A table of maximum atomic spin moment and gap between filled and empty levels for arsenic-doped crystals

Here we have 11 arsenic-doped crystals, and for each one the maximum atomic spin moment and gap between filled and empty levels were calculated with HSE06, using VASP. All crystal structures had been relaxed with r2SCAN before these calculations were run.

```json
[
  {"crystal": "CdHgS2", "crystal structure": "R3m", "defect": "As-doped, cell of 28 atoms", "max. spin moment of an atom (μB)": 0.17, "gap between filled and empty levels (eV)": 0.239},
  {"crystal": "V2O5", "crystal structure": "Pmmn", "defect": "As-doped, cell of 28 atoms", "max. spin moment of an atom (μB)": 1.15, "gap between filled and empty levels (eV)": 0.000},
  {"crystal": "PbTiO3", "crystal structure": "P4mm", "defect": "As-doped, cell of 40 atoms", "max. spin moment of an atom (μB)": 0.27, "gap between filled and empty levels (eV)": 1.406},
  {"crystal": "Li2Se", "crystal structure": "antifluorite", "defect": "As-doped, cell of 48 atoms", "max. spin moment of an atom (μB)": 0.30, "gap between filled and empty levels (eV)": 0.000},
  {"crystal": "LaGaS2O", "crystal structure": "Pbcm", "defect": "As-doped, cell of 40 atoms", "max. spin moment of an atom (μB)": 0.30, "gap between filled and empty levels (eV)": 1.139},
  {"crystal": "La3SO3", "crystal structure": "R-3", "defect": "As-doped, cell of 28 atoms", "max. spin moment of an atom (μB)": 0.03, "gap between filled and empty levels (eV)": 0.343},
  {"crystal": "Mg2ZnCd2S5", "crystal structure": "Imm2", "defect": "As-doped, cell of 30 atoms", "max. spin moment of an atom (μB)": 0.31, "gap between filled and empty levels (eV)": 1.038},
  {"crystal": "CaO", "crystal structure": "rock salt", "defect": "As-doped, cell of 32 atoms", "max. spin moment of an atom (μB)": 0.37, "gap between filled and empty levels (eV)": 0.000},
  {"crystal": "Mg2SiO4", "crystal structure": "spinel", "defect": "As-doped, cell of 28 atoms", "max. spin moment of an atom (μB)": 0.41, "gap between filled and empty levels (eV)": 0.000},
  {"crystal": "In2Si2O7", "crystal structure": "C2/m", "defect": "As-doped, cell of 44 atoms", "max. spin moment of an atom (μB)": 0.38, "gap between filled and empty levels (eV)": 1.973},
  {"crystal": "Ni2SiO4", "crystal structure": "spinel", "defect": "As-doped, cell of 56 atoms", "max. spin moment of an atom (μB)": 1.72, "gap between filled and empty levels (eV)": 1.469}
]
```

Of all the crystals here, the maximum atomic spin moment is largest for As-doped Ni2SiO4 (1.72 μB) and smallest for As-doped La3SO3 (0.03 μB). As far as this table goes, the maximum atomic spin moment and the gap between filled and empty levels have no clear connection. If you split the table, the 3 crystals that contain silicon come to a mean maximum atomic spin moment of 0.84 μB, and the rest to 0.36 μB.